**Formation energy, lattice parameter a and density in crystals of space group Pc that contain tin**

The table below lists the formation energy, lattice parameter a and density of 8 crystals of space group Pc that contain tin, all of which I calculated with r2SCAN in the unnamed plane-wave code.

```
crystal,formation energy (eV/atom),a (Å),density (g/cm³)
ZrSnO4,-2.77,5.16,6.412
Si3Ge3Sn2,0.12,6.78,4.555
GeSnO4,-1.59,5.18,4.190
La2ZnPd2Sn,-0.78,6.16,7.821
La2ZnCu2Sn,-0.41,6.43,7.053
La2ZnAg2Sn,-0.46,6.02,7.469
Cd2Sn2AsP3,-0.15,7.25,4.969
SnSiO4,-2.21,5.26,3.544
```

The highest formation energy in the table belongs to Si3Ge3Sn2 (0.12 eV/atom), the lowest to ZrSnO4 (−2.77 eV/atom). I see a general tendency for the lattice parameter a to be larger in crystals whose formation energy is higher. Compare Si3Ge3Sn2 and Cd2Sn2AsP3. Although the formation energy of Si3Ge3Sn2 (0.12 eV/atom) is higher than that of Cd2Sn2AsP3 (−0.15 eV/atom), the lattice parameter a of Si3Ge3Sn2 (6.78 Å) is smaller than that of Cd2Sn2AsP3 (7.25 Å).

Some of these crystals exist only on paper, and calculations like these do not show whether all of them can be made.